### Density of states near the Fermi level and defect formation energy across point defects in crystals that contain thallium

Here are density of states near the Fermi level and defect formation energy for 13 point defects in crystals that contain thallium. All values come from PBEsol calculations run in VASP 6.6.1.

| crystal | crystal structure | defect | DOS within 0.4 eV of the Fermi level (states/eV per atom) | defect formation energy (eV) |
|---|---|---|---|---|
| VTlAgF6 | F-43m | V vacancy, cell of 35 atoms | 0.551 | 7.2 |
| Y3TlP4 | Pm-3m | Y vacancy, cell of 31 atoms | 0.256 | 5.3 |
| Ti3TlC | Pm-3m | Tl vacancy, cell of 34 atoms | 0.834 | 3.6 |
| Cr2Tl | I4/mmm | Tl-on-Cr antisite, cell of 27 atoms | 0.940 | 3.4 |
| MgTl | CsCl type | Tl interstitial, cell of 33 atoms | 0.386 | 2.1 |
| Ba2LaTlCu2O7 | Pmm2 | Cu vacancy, cell of 25 atoms | 0.315 | 1.7 |
| Tl2Pt10AsP | Pmmm | P-on-Pt antisite (site 4 of 5), cell of 28 atoms | 0.355 | 1.6 |
| TlSbPBr | R3m | Sb vacancy, cell of 27 atoms | 0.245 | 1.6 |
| AlTlNi6N2 | P4/mmm | B interstitial, cell of 41 atoms | 0.482 | 1.3 |
| TlNi2Se2 | I4/mmm | Se-on-Tl antisite, cell of 25 atoms | 0.897 | 1.2 |
| LaTlHg2 | Heusler | Tl vacancy, cell of 31 atoms | 0.457 | 1.0 |
| TlNi2S2 | I4/mmm | Tl vacancy, cell of 24 atoms | 0.980 | 0.5 |
| TlAuP2 | R3m | Au-on-P antisite (next to 1 Au and 3 Tl), cell of 28 atoms | 0.501 | 0.0 |

We see no clear connection between defect formation energy and density of states near the Fermi level for these crystals. The defect formation energy of the V vacancy in VTlAgF6 is highest in the table at 7.2 eV, while that of the Au-on-P antisite in TlAuP2 is lowest at 0.0 eV.

We treat the defects as neutral and give their energies for exchange of atoms with the pure elements.